**Results for crystals that contain germanium: mean nearest-neighbour distance and minimum optical phonon frequency**

The table lists mean nearest-neighbour distance and minimum optical phonon frequency for 14 crystals that contain germanium, calculated with PBEsol in the unnamed code. Mean atomic mass is given for reference and is fixed by the formula of each crystal.

| crystal | structure | mean atomic mass (u) | mean nearest-neighbour distance (Å) | min. optical phonon at Γ (cm⁻¹) |
|---|---|---|---|---|
| Si3GeO8 | Immm | 23.7 | 1.778 | 199 |
| TiGeO4 | I4_1/a | 30.7 | 1.817 | 120 |
| NiPdSiGe | P2_1/m | 66.5 | 2.359 | 106 |
| Si3Ge | R3m | 39.2 | 2.362 | 90 |
| Si3Ge | Pm | 39.2 | 2.358 | 74 |
| Hf3Ge3N8 | Imm2 | 61.8 | 1.965 | 74 |
| CaMg5GeSnO2 | Amm2 | 38.5 | 2.323 | 69 |
| GeSn | I-4m2 | 95.7 | 2.830 | 60 |
| NiPdGe | Pmn2_1 | 79.2 | 2.419 | 58 |
| Ge3Sn | P6_3mc | 84.1 | 2.516 | 38 |
| HfTiSiGe | Cmm2 | 81.8 | 2.612 | 28 |
| Ga2GeTe4 | I-4m2 | 103.2 | 2.792 | -40 |
| NbRuGe2 | I-4m2 | 84.8 | 2.620 | -42 |
| ZrGeN2 | P4/mmm | 48.0 | 2.265 | -161 |

Mean atomic mass and minimum optical phonon frequency tend to move in opposite directions here. Crystals with a higher mean atomic mass mostly show a lower minimum optical phonon frequency. The tendency does not hold for GeSn compared with ZrGeN2. With mean atomic mass values of 95.7 u and 48.0 u, their minimum optical phonon frequencies are 60 cm⁻¹ and -161 cm⁻¹, so the minimum optical phonon frequency of GeSn is higher. The comparison of NiPdSiGe with CaMg5GeSnO2 runs against the tendency too: mean atomic mass is 66.5 u for NiPdSiGe and 38.5 u for CaMg5GeSnO2, so NiPdSiGe has the higher mean atomic mass, but minimum optical phonon frequency is 106 cm⁻¹ for NiPdSiGe and 69 cm⁻¹ for CaMg5GeSnO2, which makes it higher for NiPdSiGe. The 3 crystals that contain oxygen have a mean minimum optical phonon frequency of 129 cm⁻¹. For the others the mean is 26 cm⁻¹. The phonon table lists imaginary frequencies as negative numbers. Any such entry indicates that the structure, in this form, is not stable.